**Calculated surface energy and mean nearest-neighbour distance across films with (11-20) faces**

The table lists 12 films with (11-20) faces. For each one it gives the surface energy and mean nearest-neighbour distance. All values were calculated with EAM in LAMMPS 22 Jul 2025.

| crystal | crystal structure | film | surface energy (J/m²) | mean nearest-neighbour distance (Å) |
|---|---|---|---|---|
| AlAg(11-20) | WC type | 4.4 Å | 1.177 | 2.74 |
| Al(11-20) | hcp | 8.5 Å | 0.787 | 2.68 |
| AuPd(11-20) | WC type | 5.6 Å | 1.405 | 2.67 |
| FePd(11-20) | R-3m | 8.0 Å | 1.815 | 2.58 |
| AlCu(11-20) | WC type | 9.7 Å | 1.425 | 2.55 |
| CoAg(11-20) | WC type | 9.3 Å | 1.235 | 2.54 |
| CoNiPt(11-20) | P3m1 | 5.2 Å | 2.470 | 2.49 |
| CoNiPd(11-20) | P3m1 | 5.3 Å | 1.881 | 2.49 |
| CoNiCu(11-20) | P3m1 | 6.3 Å | 2.000 | 2.47 |
| CoCu(11-20) | R-3m | 5.0 Å | 1.988 | 2.47 |
| Ni(11-20) | hcp | 7.5 Å | 2.028 | 2.47 |
| FeNi(11-20) | WC type | 6.2 Å | 1.829 | 2.43 |

In most cases, the crystal with the larger mean nearest-neighbour distance has the lower surface energy. CoNiPt(11-20) and FeNi(11-20) go against the trend. The mean nearest-neighbour distance is 2.49 Å for CoNiPt(11-20) and 2.43 Å for FeNi(11-20). But the surface energy is 2.470 J/m² for CoNiPt(11-20) and 1.829 J/m² for FeNi(11-20), so it is higher for CoNiPt(11-20). At the top for surface energy stands CoNiPt(11-20), with 2.470 J/m². At the bottom stands Al(11-20), with 0.787 J/m².